For 6 point defects in crystals that contain lanthanum, I calculated the maximum shift of a host atom, defect formation energy and outward shift of the neighbours with SevenNet-l3i5 as implemented in SevenNet 0.13.0. The results are collected in the following table.

```
crystal    crystal structure                                                                  defect  max. shift of a host atom (Å)  defect formation energy (eV)  mean outward shift of neighbours (Å)
La2Al2I             P6_3/mmc                                            La vacancy, cell of 29 atoms                          0.085                         1.973                                  0.02
LaAl2Pb2               P-3m1                                     Al-on-Pb antisite, cell of 30 atoms                          1.250                        -0.467                                 -0.53
LaPd2Ge2              I4/mmm                                            Pd vacancy, cell of 24 atoms                          0.188                         1.327                                 -0.18
LaGa6Pd               P4/mmm                                            Pd vacancy, cell of 31 atoms                          0.123                         1.707                                 -0.12
LaMg2Te3F              P-6m2  La vacancy, +1.6% biaxial strain in the (0001) plane, cell of 27 atoms                          0.441                         5.768                                  0.44
Ba2LaNbO6               I4/m                                            La vacancy, cell of 39 atoms                          0.604                        11.033                                  0.03
```

I could not identify a clear trend linking the outward shifts of the neighbours to the maximum shifts of a host atom in this set. The smallest maximum shift of a host atom in this set is that of the La vacancy in La2Al2I (0.085 Å), and the largest is that of the Al-on-Pb antisite in LaAl2Pb2 (1.250 Å). The defect energies are for neutral defects, taking the pure elements as the source and sink of exchanged atoms.